### Comparing point defects in crystals that contain strontium by maximum shift of a host atom, defect formation energy and outward shift of the neighbours

Here the calculated maximum shift of a host atom, defect formation energy and outward shift of the neighbours are shown for 9 point defects in crystals that contain strontium. The values come from PBEsol calculations carried out in the unnamed plane-wave code.

| crystal | crystal structure | defect | max. shift of a host atom (Å) | defect formation energy (eV) | mean outward shift of neighbours (Å) |
|---|---|---|---|---|---|
| SrNiAgAs2 | I-4m2 | As vacancy, +2% biaxial strain in the (001) plane, cell of 24 atoms | 0.9 | 0.5 | −0.29 |
| SrLu2O4 | Cmcm | Lu-on-Sr antisite, cell of 28 atoms | 0.3 | 0.5 | −0.19 |
| Sr3P2 | P-3m1 | Sr vacancy (12-fold site), cell of 29 atoms | 0.4 | 0.9 | −0.10 |
| SrTiO3 | I4/mcm | Ti-on-Sr antisite, cell of 40 atoms | 0.6 | 3.9 | −0.09 |
| BaSrTa2O6 | P4/mmm | O vacancy (site 3 of 3), cell of 29 atoms | 0.0 | 6.4 | −0.01 |
| Sr2GaSbO6 | I4/m | O vacancy (4-fold site), cell of 39 atoms | 0.2 | 3.5 | 0.00 |
| BaSrTi2O6 | R3m | Ti vacancy (site 1 of 2), cell of 39 atoms | 0.2 | 15.0 | 0.11 |
| BaSr2Ti3O9 | P-3m1 | Ti vacancy (site 1 of 2), cell of 29 atoms | 0.2 | 15.3 | 0.13 |
| SrTaO3 | cubic perovskite | Sr-on-Ta antisite, cell of 40 atoms | 0.1 | 2.0 | 0.14 |

At 0.9 Å, the maximum shift of a host atom of the As vacancy in SrNiAgAs2 is the largest in this set, while the O vacancy in BaSrTa2O6 has the smallest maximum shift of a host atom, 0.0 Å. Across most of the table, the crystals with a larger maximum shift of a host atom are the ones with a smaller outward shift of the neighbours. One exception is the Ti vacancy in BaSr2Ti3O9 compared with the O vacancy in BaSrTa2O6: its maximum shift of a host atom is larger, 0.2 Å against 0.0 Å, but its outward shift of the neighbours of 0.13 Å is larger than the −0.01 Å of the O vacancy in BaSrTa2O6. Likewise, the Ti-on-Sr antisite in SrTiO3 has a larger maximum shift of a host atom than the Lu-on-Sr antisite in SrLu2O4 (0.6 Å and 0.3 Å), while its outward shift of the neighbours is larger than that of the Lu-on-Sr antisite in SrLu2O4 (−0.09 Å and −0.19 Å). Taken together, the 3 crystals in the table that contain barium have a mean maximum shift of a host atom of 0.1 Å. For the other crystals, the mean is 0.4 Å.